Take 11 crystals of two elements. Their density and mean nearest-neighbour distance were worked out with PET-MAD-S 1.6 in UPET 0.3.1, and that is what the table shows. The mean atomic mass is just the formula worked out, not something the calculations produce.

```
crystal               density (g/cm³)  mean nearest-neighbour distance (Å)  mean atomic mass (u)
TiH2 (fluorite)                   3.8                                1.916                 16.63
NaC (Immm)                        1.6                                1.926                 17.50
CdP4 (P2_1/c)                     3.8                                2.274                 47.26
SnO2 (Pbca)                       6.6                                2.047                 50.24
SrGa2 (P6/mmm)                    5.0                                2.801                 75.69
KI (rock salt)                    3.1                                3.538                 83.00
TaCo3 (Cu3Au type)               12.7                                2.547                 89.44
SiTe2 (I-42d)                     4.6                                2.533                 94.43
PtMo3 (Pm-3n)                    12.9                                2.567                120.73
AuBr (rock salt)                  9.6                                2.883                138.44
Cd2Pt (antifluorite)             10.7                                2.766                139.97
```

Of all the crystals here, the mean nearest-neighbour distance is largest for KI (3.538 Å) and smallest for TiH2 (1.916 Å). The mean atomic mass and the mean nearest-neighbour distance go the same way on the whole, in that the higher the one, the larger the other, as a rule rather than without fail. An exception is SiTe2: its mean atomic mass is higher than that of SrGa2 (94.43 u against 75.69 u), yet its mean nearest-neighbour distance is smaller (2.533 Å against 2.801 Å).